Calculated values of the density and mean nearest-neighbour distance for 11 crystals that contain oxygen are summarized below. The calculations used PET-OMAD-S as implemented in UPET 0.3.1. Only the mean atomic mass is not a computed quantity here, as it is determined by the formula.

| crystal | density (g/cm³) | mean atomic mass (u) | mean nearest-neighbour distance (Å) |
|---|---|---|---|
| ZrHf2TiO8 (I-42m) | 8.0 | 52.0 | 1.97 |
| ZnCdO2 (P4/mmm) | 7.5 | 52.4 | 2.25 |
| La2ReO5 (I4/m) | 7.4 | 68.0 | 2.10 |
| CdSnO3 (C2/m) | 7.0 | 55.8 | 2.07 |
| Ba2ZrSnO6 (P4/mmm) | 6.7 | 58.1 | 2.24 |
| CsNb2TlO7 (P4/mmm) | 6.2 | 57.7 | 2.11 |
| Ba3ZrTi2O9 (P4mm) | 6.2 | 49.5 | 2.14 |
| ZrSnO4 (I4_1/amd) | 5.8 | 45.7 | 1.97 |
| Ga2O3 (C2/c) | 4.8 | 37.5 | 1.86 |
| MgSc2GeO6 (P2_1/c) | 4.7 | 28.3 | 1.94 |
| ZrTiO4 (Pmc2_1) | 3.0 | 33.8 | 1.90 |

The mean nearest-neighbour distance and the mean atomic mass broadly rise together: a larger mean nearest-neighbour distance usually goes with a higher mean atomic mass. An example that departs from the trend is ZnCdO2. Its mean nearest-neighbour distance of 2.25 Å lies above the 2.10 Å of La2ReO5, yet its mean atomic mass is lower: 52.4 u against 68.0 u. One more departure from the trend concerns Ba3ZrTi2O9 and CdSnO3, where the crystal with the larger mean nearest-neighbour distance, Ba3ZrTi2O9 at 2.14 Å against 2.07 Å, does not have the expected mean atomic mass: its value of 49.5 u is lower than the 55.8 u found for CdSnO3. Of all entries, ZnCdO2 shows the largest mean nearest-neighbour distance and Ga2O3 the smallest, at 2.25 Å and 1.86 Å respectively.